Here are 9 films with (11-20) faces with their surface energy, work function and density of states near the Fermi level. None of these numbers were measured. They come from PBEsol calculations run in Quantum ESPRESSO 7.5.

| crystal | crystal structure | film | surface energy (J/m²) | work function (eV) | DOS within 0.2 eV of the Fermi level (states/eV per atom) |
|---|---|---|---|---|---|
| AgRu(11-20) | WC type | 5.4 Å | 1.62 | 4.672 | 1.18 |
| AlCo(11-20) | R-3m | 9.4 Å | 2.10 | 4.194 | 1.01 |
| CoNiO2(11-20) | R-3m | 4.2 Å | 1.57 | 4.671 | 0.98 |
| TiMoN(11-20) | P3m1 | 7.5 Å | 2.94 | 3.547 | 0.68 |
| TaNbCN(11-20) | R-3m | 6.3 Å | 3.03 | 3.913 | 0.56 |
| Hf4CN3(11-20) | R-3m | 6.4 Å | 3.27 | 3.503 | 0.45 |
| MoB2(11-20) | R-3m | 9.0 Å | 3.39 | 4.945 | 0.43 |
| GeSb2Se4(11-20) | R-3m | 9.7 Å | 0.19 | 4.893 | 0.30 |
| NbGaC2(11-20) | P-3m1 | 8.8 Å | 1.82 | 4.292 | 0.19 |

The density of states near the Fermi level and the work function vary here without a clear connection. At the top for density of states near the Fermi level stands AgRu(11-20), with 1.18 states/eV per atom. At the bottom stands NbGaC2(11-20), with 0.19 states/eV per atom.